# Table of minimum direct gap, effective hole mass and effective electron mass for crystals that contain zinc

This table gives minimum direct gap, effective hole mass and effective electron mass for 8 crystals that contain zinc. None of these values are measured. They come from RPBE calculations carried out in GPAW. Structural relaxation was done beforehand with PBEsol. The mean atomic mass in the table is not a result of the calculations. It follows directly from the formula.

\begin{tabular}{lrrrr}
\hline
crystal & minimum direct gap (eV) & hole mass (mₑ) & mean atomic mass (u) & electron mass (mₑ) \\
\hline
ZnBe3O4 (Amm2) & 3.7 & 1.35 & 19.6 & 0.46 \\
Mg2ZnCdO4 (P3m1) & 1.1 & 1.19 & 36.3 & 0.26 \\
MgZnSe2 (R3m) & 1.8 & 0.34 & 61.9 & 0.15 \\
ZnBeTeSe (P3m1) & 1.3 & 0.31 & 70.2 & 0.22 \\
Zn4TeS3 (P3m1) & 0.5 & 0.29 & 60.7 & 0.16 \\
ZnCd2Te3 (Cmc2\_1) & 1.0 & 0.22 & 112.2 & 0.09 \\
Zn3Te2Se (P3m1) & 0.9 & 0.22 & 88.4 & 0.11 \\
ZnSnP2 (I-42d) & 1.0 & 0.17 & 61.5 & 0.08 \\
\hline
\end{tabular}

The minimum direct gap is largest for ZnBe3O4 (3.7 eV) and smallest for Zn4TeS3 (0.5 eV). The effective hole mass and the minimum direct gap tend to go together in this table: a larger effective hole mass usually comes with a larger minimum direct gap. The trend does not hold for Zn4TeS3 and ZnSnP2. The effective hole mass is 0.29 mₑ for Zn4TeS3 and 0.17 mₑ for ZnSnP2, while the minimum direct gap is 0.5 eV and 1.0 eV respectively, so the minimum direct gap of Zn4TeS3 is smaller. If we separate out the 4 crystals that contain tellurium, their mean minimum direct gap comes to 0.9 eV, against 1.9 eV for the rest.